**Crystals that contain oxygen, band gap, volume per atom and formation energy**

This table lists the band gap, volume per atom and formation energy of 15 crystals that contain oxygen, which I calculated with PBE in VASP 6.6.1.

| crystal | band gap (eV) | volume per atom (Å³) | formation energy (eV/atom) |
|---|---|---|---|
| Li6WO6 (R-3) | 3.3 | 10.031 | −2.12 |
| Ta2AgHO6 (R3) | 2.3 | 12.925 | −1.89 |
| TaNbAg2O6 (P4/mmm) | 1.7 | 12.733 | −1.92 |
| Ag2HgO2 (I4/mmm) | 0.0 | 16.605 | −0.06 |
| Mg2GeSnO4 (Pm) | 1.7 | 15.576 | −1.78 |
| FePO4 (Cmcm) | 0.0 | 11.300 | −1.78 |
| HfTiPb2O6 (I4mm) | 2.3 | 13.690 | −2.44 |
| BiSbO4 (Cmmm) | 0.8 | 14.752 | −1.27 |
| Zn3AlGa2In3O12 (Cm) | 1.3 | 11.988 | −1.77 |
| HfSiO4 (Pc) | 4.1 | 9.942 | −3.02 |
| Sr2VPtO6 (P4/mmm) | 0.0 | 12.459 | −2.07 |
| MgCoO2 (R-3m) | 0.0 | 9.508 | −1.66 |
| LaY2ScO6 (P3m1) | 3.5 | 13.838 | −3.42 |
| KScSn2O6 (Pmm2) | 1.4 | 14.059 | −1.98 |
| Mg2SnO3 (Immm) | 0.0 | 12.213 | −1.92 |

As a rule, the band gap is smaller where the formation energy is higher, though not in every case. Mg2GeSnO4 has a higher formation energy than Sr2VPtO6 (−1.78 eV/atom against −2.07 eV/atom), yet its band gap is larger (1.7 eV against 0.0 eV).

Measured band gaps are usually larger than those calculated with PBE. As is usual for PBE, the volumes are slightly larger than measured and the densities correspondingly slightly lower.